Calculated ionisation energy and mean nearest-neighbour distance of films with (11-20) faces

Here is what I got for 10 films with (11-20) faces. The table lists their ionisation energy and mean nearest-neighbour distance, all calculated with PBEsol in the unnamed code.

| crystal | crystal structure | film | ionisation energy (eV) | mean nearest-neighbour distance (Å) |
|---|---|---|---|---|
| In20Sb2As3P15(11-20) | – | 10 Å, Sb at the surface | 5.02 | 2.544 |
| In4AsP3(11-20) | R3m | 8.4 Å | 5.16 | 2.536 |
| AlInSbAs(11-20) | P3m1 | 4.3 Å | 5.37 | 2.509 |
| In20As3P15N2(11-20) | – | 10 Å, N at the surface | 5.08 | 2.465 |
| Ga4InP5(11-20) | R3m | 3.9 Å | 5.57 | 2.308 |
| Zn3HgS4(11-20) | P3m1 | 7.7 Å | 6.05 | 2.292 |
| AmRbO2F2(11-20) | R-3m | 4.2 Å | 3.57 | 2.138 |
| Si2Ge3C(11-20) | P3m1 | 3.7 Å | 4.77 | 2.099 |
| Ga2In2AsN3(11-20) | R3m | 5.3 Å | 5.01 | 2.009 |
| Mg2ZnCdO4(11-20) | P3m1 | 5.0 Å | 5.59 | 1.935 |

The ionisation energy tells you little about the mean nearest-neighbour distance in this table. I don't see a consistent pattern. I find almost equal ionisation energy values for In20Sb2As3P15(11-20) and Ga2In2AsN3(11-20), 5.02 eV and 5.01 eV, but a clear gap in the mean nearest-neighbour distance, 2.544 Å against 2.009 Å.